# Longitudinal speed of sound and volume per atom of crystals that contain indium: Calculated Values

Calculated with MACE-MPA-0 in MACE, the longitudinal speed of sound and volume per atom of 8 crystals that contain indium are collected in the table below.

| crystal | longitudinal speed of sound (km/s) | volume per atom (Å³) |
|---|---|---|
| AlIn3Cd2O8 (R-3m) | 5.6 | 13.5 |
| GaInSbP (Pmm2) | 4.1 | 28.0 |
| Ga2In2GeO8 (C2/m) | 6.1 | 13.0 |
| Ca2LiIn (Heusler) | 4.1 | 29.2 |
| In4AsPO10 (P1) | 5.0 | 13.6 |
| AlInO3 (R32) | 7.2 | 10.8 |
| La4InTe3 (I4/mmm) | 3.5 | 34.5 |
| MgGaInO4 (Imma) | 6.5 | 12.0 |

The volume per atom ranges from 10.8 Å³ for AlInO3 to 34.5 Å³ for La4InTe3. In most pairs, the crystal with the larger volume per atom has the lower longitudinal speed of sound. For the rest of the table the mean volume per atom is 30.6 Å³, compared with 12.6 Å³ for the 5 crystals that contain oxygen.